In VASP, we ran SCAN+rVV10 calculations on 6 crystals of space group P-4m2 that contain phosphorus. The table holds the resulting minimum direct gap and volume per atom. The column with the mean atomic mass was not calculated in the simulations but taken from the formula of each crystal.

```
crystal	mean atomic mass (u)	minimum direct gap (eV)	volume per atom (Å³)
Al3CuP2S2	34	1.503	19.2
Al3CuP2Te2	58	0.794	23.3
Al5GaP6	33	1.848	20.3
In3AsP2	80	0.617	26.2
Al3AsP2	36	1.741	21.1
Al3CuP2Se2	46	1.178	20.8
```

The mean atomic mass and the volume per atom tend to move together in this table, although not every pair of crystals follows the pattern. Al3CuP2S2 and Al5GaP6 go against this tendency. The mean atomic mass is 34 u for Al3CuP2S2 and 33 u for Al5GaP6, so it is higher for Al3CuP2S2, but the volume per atom of Al3CuP2S2 is smaller: 19.2 Å³ compared with 20.3 Å³. Of all crystals in the table, In3AsP2 has the largest volume per atom (26.2 Å³), and Al3CuP2S2 has the smallest volume per atom (19.2 Å³).